# Crystals that contain gallium, calculated isotopically pure lattice thermal conductivity at 300 K, Young's modulus and elastic constant C33

This page collects calculated isotopically pure lattice thermal conductivity at 300 K, Young's modulus and elastic constant C33 for 8 crystals that contain gallium. The calculations used PET-OMAD-S in UPET.

| crystal | structure | lattice thermal conductivity at 300 K, single isotopes (W/(m K)) | Young's modulus (GPa) | C33 (GPa) |
|---|---|---|---|---|
| GaAlSb2 | P3m1 | 26.1 | 66.89 | 101.2 |
| Ga3In2P5 | R3m | 27.8 | 93.72 | 143.0 |
| ScAl2GaN4 | R-3m | 10.8 | 393.88 | 531.2 |
| Zn2GaIn3O8 | R-3m | 12.6 | 166.15 | 259.4 |
| AlGa3InAs5 | R3m | 14.9 | 83.29 | 123.0 |
| Ga4SbAsP2 | I-42m | 23.4 | 98.41 | 101.8 |
| Ga2In5P7 | R3m | 27.0 | 85.67 | 131.2 |
| Sc2GaIn2N5 | R-3m | 6.2 | 232.89 | 359.9 |

ScAl2GaN4 has the highest elastic constant C33 here (531.2 GPa). GaAlSb2 has the lowest (101.2 GPa). In this table, Young's modulus and elastic constant C33 tend to rise together. Ga4SbAsP2 and Ga2In5P7 go against this tendency. Ga4SbAsP2 has the higher Young's modulus (98.41 GPa against 85.67 GPa), but its elastic constant C33 is lower (101.8 GPa against 131.2 GPa). 3 crystals in the table contain phosphorus. Their mean elastic constant C33 is 125.3 GPa, compared with 274.9 GPa for the remaining ones.